**Computed density of states near the Fermi level, formation energy and volume per atom of selected crystals that contain oxygen**

This table gives calculated values of the density of states near the Fermi level, formation energy and volume per atom for 10 crystals that contain oxygen. All calculations were carried out with PBEsol in VASP 6.6.1.

```json
[
  {"crystal": "Fe2O3", "structure": "R-3c", "DOS within 0.2 eV of the Fermi level (states/eV per atom)": 0.79, "formation energy (eV/atom)": -1.3201, "volume per atom (Å³)": 8.5},
  {"crystal": "LiNiO2", "structure": "P-4m2", "DOS within 0.2 eV of the Fermi level (states/eV per atom)": 0.61, "formation energy (eV/atom)": -1.0791, "volume per atom (Å³)": 9.8},
  {"crystal": "Sr2VPO6", "structure": "P4/mmm", "DOS within 0.2 eV of the Fermi level (states/eV per atom)": 0.20, "formation energy (eV/atom)": -2.5407, "volume per atom (Å³)": 10.8},
  {"crystal": "CrPbO4", "structure": "Cmmm", "DOS within 0.2 eV of the Fermi level (states/eV per atom)": 0.42, "formation energy (eV/atom)": -1.3395, "volume per atom (Å³)": 11.7},
  {"crystal": "SrCaW2O6", "structure": "P4/mmm", "DOS within 0.2 eV of the Fermi level (states/eV per atom)": 0.31, "formation energy (eV/atom)": -2.4350, "volume per atom (Å³)": 12.4},
  {"crystal": "KLaRuSnO6", "structure": "F-43m", "DOS within 0.2 eV of the Fermi level (states/eV per atom)": 0.41, "formation energy (eV/atom)": -1.8906, "volume per atom (Å³)": 12.6},
  {"crystal": "Mo6O", "structure": "P-31m", "DOS within 0.2 eV of the Fermi level (states/eV per atom)": 0.88, "formation energy (eV/atom)": -0.0854, "volume per atom (Å³)": 14.1},
  {"crystal": "Ba2NbSnO6", "structure": "I4/m", "DOS within 0.2 eV of the Fermi level (states/eV per atom)": 0.18, "formation energy (eV/atom)": -2.6226, "volume per atom (Å³)": 14.6},
  {"crystal": "CaCoSeO", "structure": "Cmcm", "DOS within 0.2 eV of the Fermi level (states/eV per atom)": 0.72, "formation energy (eV/atom)": -1.3506, "volume per atom (Å³)": 15.5},
  {"crystal": "NaGaSO", "structure": "P3m1", "DOS within 0.2 eV of the Fermi level (states/eV per atom)": 0.31, "formation energy (eV/atom)": -0.9415, "volume per atom (Å³)": 16.9}
]
```

The density of states near the Fermi level and the formation energy broadly move together. A crystal with a higher density of states near the Fermi level will usually have a higher formation energy, though not always. Compare CaCoSeO with NaGaSO: CaCoSeO has the higher density of states near the Fermi level (0.72 states/eV per atom against 0.31 states/eV per atom) but the lower formation energy (-1.3506 eV/atom against -0.9415 eV/atom). The density of states near the Fermi level ranges from 0.18 states/eV per atom for Ba2NbSnO6 to 0.88 states/eV per atom for Mo6O.